Calculated values of defect formation energy, outward shift of the neighbours and density of states near the Fermi level are given below for 13 arsenic vacancies. All calculations used r2SCAN and were run in VASP.

\begin{tabular}{lrrrrr}
\hline
crystal & crystal structure & defect & defect formation energy (eV) & mean outward shift of neighbours (Å) & DOS within 0.4 eV of the Fermi level (states/eV per atom) \\
\hline
B4AsN3 & Pmm2 & As vacancy, cell of 31 atoms & -0.8 & -0.135 & 0.1 \\
AlBSbAs & R3m & As vacancy, cell of 27 atoms & -0.3 & -0.664 & 0.1 \\
Ga2AsN & R3m & As vacancy, cell of 27 atoms & 0.6 & -0.205 & 0.1 \\
NiAs & NiAs type & As vacancy, cell of 31 atoms & 0.8 & 0.139 & 0.5 \\
Ag3As & P6\_3/mmc & As vacancy, cell of 23 atoms & 0.8 & -0.049 & 0.3 \\
SbAs & R3m & As vacancy, cell of 31 atoms & 1.5 & -0.116 & 0.3 \\
In3AsPN & P3m1 & As vacancy, cell of 23 atoms & 1.7 & -0.177 & 0.1 \\
AlGaAsN & P3m1 & As vacancy (next to 3 Al and 1 Ga), cell of 31 atoms & 1.9 & -0.082 & 0.1 \\
Mo5As4 & I4/m & As vacancy, cell of 26 atoms & 2.3 & 0.025 & 0.5 \\
MoAs & P6\_3/mmc & As vacancy, cell of 31 atoms & 2.5 & 0.039 & 0.5 \\
Ti4As3 & I-43d & As vacancy, cell of 27 atoms & 2.9 & 0.079 & 0.7 \\
Ga3BAs4 & P3m1 & As vacancy (site 3 of 4), cell of 31 atoms & 3.1 & 0.379 & 0.1 \\
TaNb5As6 & P-6m2 & As vacancy (site 3 of 3), cell of 35 atoms & 4.2 & -0.018 & 0.3 \\
\hline
\end{tabular}

There is a general tendency for the outward shift of the neighbours to be larger where the defect formation energy is higher. The As vacancy in TaNb5As6 and the As vacancy in NiAs are an exception: the defect formation energy of the As vacancy in TaNb5As6 is higher (4.2 eV against 0.8 eV), but its outward shift of the neighbours of -0.018 Å is smaller than that of the As vacancy in NiAs (0.139 Å). Another departure from the trend is seen with the As vacancy in In3AsPN and the As vacancy in Ag3As. The defect formation energy of the As vacancy in In3AsPN is higher than that of the As vacancy in Ag3As (1.7 eV against 0.8 eV), but the outward shift of the neighbours of the As vacancy in In3AsPN is smaller, at -0.177 Å compared with -0.049 Å. At the top of the range for outward shift of the neighbours is the As vacancy in Ga3BAs4, with 0.379 Å. At the bottom is the As vacancy in AlBSbAs, with -0.664 Å.

The defects are neutral, and their energies are for atoms exchanged with the pure elements.